Here are 17 films that contain titanium. The maximum atomic spin moment and mean nearest-neighbour distance in each row come from PBEsol calculations run in VASP.

| crystal | crystal structure | film | max. spin moment of an atom (μB) | mean nearest-neighbour distance (Å) |
|---|---|---|---|---|
| MgTi2Ag9(111) | – | 7 Å, Ti at the surface | 1.314 | 2.8725 |
| Ti3Au4Hg2(001) | – | 13 Å, Hg at the surface | 0.465 | 2.8089 |
| TiAg3(111) | Cu3Au type | 9.4 Å | 1.371 | 2.8011 |
| Ti3Au4Pd2(001) | – | 13 Å, Pd at the surface | 0.391 | 2.7098 |
| TiMnRh2(110) | – | 8 Å, Ti at the surface | 3.469 | 2.5692 |
| TiTaSiGe(11-20) | – | 7 Å, Ge at the surface | 0.072 | 2.4988 |
| TiCo(110) | CsCl type | 16.6 Å | 0.718 | 2.4947 |
| ScTiFe2Sb2(110) | – | 8 Å, Sc at the surface | 1.119 | 2.4760 |
| TiCoCu(001) | – | 9 Å, Co at the surface | 0.631 | 2.3532 |
| HfTiN2(11-20) | P-6m2 | 8.9 Å | 0.300 | 2.0751 |
| TiN(11-20) | WC type | 10.1 Å | 0.256 | 2.0438 |
| TiCrN2(110) | P4/mmm | 6.2 Å | 2.684 | 2.0413 |
| Ti3Nb3Se2O10(100) | – | 10 Å, Se at the surface | 0.540 | 2.0240 |
| Ti3Nb3S2O10(100) | – | 10 Å, S at the surface | 0.567 | 2.0046 |
| TiTaO4(010) | Cmmm | 10.1 Å | 0.535 | 1.9480 |
| TiNiO3(0001) | R-3 | 18.1 Å | 1.467 | 1.8903 |
| Ti3O5(001) | Cmcm | 9.9 Å | 0.000 | 1.8870 |

The maximum atomic spin moment and the mean nearest-neighbour distance vary here without any clear connection. The maximum atomic spin moment ranges from 0.000 μB for Ti3O5(001) up to 3.469 μB for TiMnRh2(110).